## The electron affinity, mean nearest-neighbour distance, ionisation energy and band gap of films that contain silicon

Calculations with PBE in VASP 6.6.1 give the electron affinity, mean nearest-neighbour distance, ionisation energy and band gap of the 8 films that contain silicon listed below.

\begin{tabular}{lrrrrrr}
\hline
crystal & crystal structure & film & electron affinity (eV) & mean nearest-neighbour distance (Å) & ionisation energy (eV) & band gap (eV) \\
\hline
SiPbC2(11-20) & P6\_3mc & 5.1 Å & 4.182 & 1.84 & 4.469 & 0.287 \\
MgSiSb2(010) & Pna2\_1 & 4.5 Å & 4.155 & 2.59 & 5.053 & 0.899 \\
MgSiO3(11-20) & R-3 & 7.2 Å & 3.277 & 1.78 & 6.623 & 3.346 \\
Si2N2O(110) & Cmc2\_1 & 14.2 Å & 3.037 & 1.67 & 6.691 & 3.655 \\
HfSiO4(110) & I4\_1/amd & 7.0 Å & 3.616 & 1.73 & 7.836 & 4.221 \\
SiO2(001) & rutile & 5.4 Å & 3.736 & 1.68 & 7.860 & 4.124 \\
SiGeO4(010) & P2\_1/c & 8.7 Å & 5.600 & 1.78 & 8.392 & 2.792 \\
SiCO4(010) & – & 8 Å, O at the surface & 2.941 & 1.41 & 8.515 & 5.574 \\
\hline
\end{tabular}

There is a tendency for the mean nearest-neighbour distance to be larger in crystals whose electron affinity is larger. SiO2(001) and MgSiO3(11-20) go against the tendency. With 3.736 eV against 3.277 eV, the electron affinity of SiO2(001) is larger, while its mean nearest-neighbour distance, 1.68 Å, is smaller than that of MgSiO3(11-20), 1.78 Å. SiPbC2(11-20) and MgSiSb2(010) have nearly the same electron affinity, 4.182 eV and 4.155 eV, but clearly different mean nearest-neighbour distances: 1.84 Å and 2.59 Å.